### A table of effective electron mass, maximum zone-centre phonon frequency without LO shift, minimum optical phonon frequency and refractive index for crystals of space group I4/mmm

The table we put together listed the effective electron mass, maximum zone-centre phonon frequency without LO shift, minimum optical phonon frequency and refractive index of 7 crystals of space group I4/mmm, all calculated with PBE in VASP.

```json
[
  {"crystal": "Ta2O5", "electron mass (mₑ)": 0.41, "max. phonon at Γ, no LO shift (cm⁻¹)": 1021.1, "min. optical phonon at Γ (cm⁻¹)": -174.5, "long-wavelength refractive index": 2.04},
  {"crystal": "CsRb3Br2F2", "electron mass (mₑ)": 0.44, "max. phonon at Γ, no LO shift (cm⁻¹)": 128.0, "min. optical phonon at Γ (cm⁻¹)": -81.3, "long-wavelength refractive index": 1.50},
  {"crystal": "CsRb3H2Br2", "electron mass (mₑ)": 0.55, "max. phonon at Γ, no LO shift (cm⁻¹)": 373.2, "min. optical phonon at Γ (cm⁻¹)": -57.0, "long-wavelength refractive index": 1.62},
  {"crystal": "CsRb3I2Br2", "electron mass (mₑ)": 0.38, "max. phonon at Γ, no LO shift (cm⁻¹)": 86.1, "min. optical phonon at Γ (cm⁻¹)": 25.8, "long-wavelength refractive index": 1.61},
  {"crystal": "NaAgO", "electron mass (mₑ)": 0.53, "max. phonon at Γ, no LO shift (cm⁻¹)": 481.6, "min. optical phonon at Γ (cm⁻¹)": 55.1, "long-wavelength refractive index": 2.11},
  {"crystal": "Na2HgO2", "electron mass (mₑ)": 0.55, "max. phonon at Γ, no LO shift (cm⁻¹)": 596.1, "min. optical phonon at Γ (cm⁻¹)": 106.0, "long-wavelength refractive index": 1.90},
  {"crystal": "BaO2", "electron mass (mₑ)": 0.59, "max. phonon at Γ, no LO shift (cm⁻¹)": 880.9, "min. optical phonon at Γ (cm⁻¹)": 131.6, "long-wavelength refractive index": 1.88}
]
```

We saw effective electron mass follow minimum optical phonon frequency in the main, so that a higher minimum optical phonon frequency usually went with a larger effective electron mass. CsRb3I2Br2 and CsRb3Br2F2 were among the cases that broke the trend. With 25.8 cm⁻¹, CsRb3I2Br2 had a minimum optical phonon frequency that was higher than the −81.3 cm⁻¹ of CsRb3Br2F2, and still its effective electron mass of 0.38 mₑ was smaller than the 0.44 mₑ of CsRb3Br2F2. Of all the crystals, BaO2 had the largest effective electron mass, 0.59 mₑ, and CsRb3I2Br2 had the smallest effective electron mass, 0.38 mₑ.

As we went through the phonon table, we read each negative frequency as an imaginary one. That pointed to a structure that was not stable in this form. Calculations of this sort did not show which of these crystals can be made, and some of them have only ever existed on paper.